## Electron affinity and minimum direct gap, computed for films that contain sulfur

The table lists electron affinity and minimum direct gap for 20 films that contain sulfur. All values were calculated at the HSE06 level with VASP. Structure relaxation was carried out with PBEsol prior to the calculations reported here.

```
crystal	crystal structure	film	electron affinity (eV)	minimum direct gap (eV)
NaBiS2(11-20)	–	8 Å, Bi at the surface	2.7	2.66
Mg5Se2S3(010)	Cm	6.1 Å	2.8	3.79
ZnS(11-20)	R3m	5.7 Å	2.9	3.95
Al2S3(10-10)	R-3c	3.5 Å	3.0	4.08
AlAgS2(110)	I-42d	4.0 Å	3.2	4.12
MgZn2CdS4(11-20)	R3m	9.8 Å	3.3	3.43
GePbSeS(100)	Pmn2_1	4.1 Å	3.4	1.93
MgS2(11-20)	R-3m	9.8 Å	3.5	2.36
MgCdTeS(11-20)	R3m	8.6 Å	3.6	2.77
GeSn4Te2S3(010)	R3m	8.3 Å	3.6	1.35
Cd2HgSeS2(11-20)	P3m1	4.2 Å	3.6	2.66
AlAgSeS(010)	Cc	12.2 Å	3.7	2.85
Hg2SeS(11-20)	P3m1	4.3 Å	3.8	2.31
Ge2SnS3(11-20)	P3m1	5.8 Å	3.8	1.09
HfSnS3(010)	Pnma	5.5 Å	3.9	2.45
Cd2SeS(11-20)	P3m1	10.5 Å	3.9	2.52
Si2P2S(010)	Cmc2_1	12.5 Å	4.1	2.11
MgHg2SeS2(11-20)	P3m1	8.4 Å	4.2	2.12
PdSeS(100)	Pca2_1	5.8 Å	4.5	1.59
Os3Se4S2(001)	–	9 Å, S at the surface	4.5	0.86
```

Electron affinity and minimum direct gap tend to move in opposite directions across the table. One exception: electron affinity is 3.9 eV for Cd2SeS(11-20) and 3.4 eV for GePbSeS(100), while minimum direct gap is 2.52 eV for Cd2SeS(11-20) and 1.93 eV for GePbSeS(100), so the minimum direct gap of Cd2SeS(11-20) is larger despite its larger electron affinity. Minimum direct gap ranges from 0.86 eV for Os3Se4S2(001) to 4.12 eV for AlAgS2(110). Mean minimum direct gap: 3.68 eV for the 3 crystals that contain aluminium, 2.35 eV for the rest.